**Ionisation energy and electron affinity computed for a set of sheets that contain sulfur**

Using r2SCAN in GPAW, we computed the ionisation energy and electron affinity of 11 sheets that contain sulfur. The table summarizes these results. All structures had been relaxed with PBE+D3(BJ) before these calculations.

```
crystal                          form  ionisation energy (eV)  electron affinity (eV)
TiSnS4                       3 layers                    6.65                    6.46
ZrHfS4                       2 layers                    6.67                    5.32
SnS2                         2 layers                    7.06                    5.21
InS      turned 180°, S over a hollow                    6.34                    4.61
Bi2Te2S                      2 layers                    5.27                    4.47
MoS2                         3 layers                    5.51                    4.38
WSeS                         2 layers                    5.80                    4.30
WS2                          4 layers                    5.26                    4.10
MoTeS                    single layer                    5.28                    3.96
As2S3                        2 layers                    5.77                    3.54
WTeS                         2 layers                    3.65                    3.10
```

TiSnS4 has the largest electron affinity in the table, at 6.46 eV. WTeS has the smallest, at 3.10 eV. We observe a positive trend between the electron affinity and the ionisation energy. Exceptions may occur. Compare Bi2Te2S with As2S3. The electron affinity is larger for Bi2Te2S (4.47 eV against 3.54 eV). The ionisation energy is lower for Bi2Te2S (5.27 eV against 5.77 eV). The 3 crystals that contain tungsten have a mean electron affinity of 3.83 eV. The remaining crystals average 4.74 eV.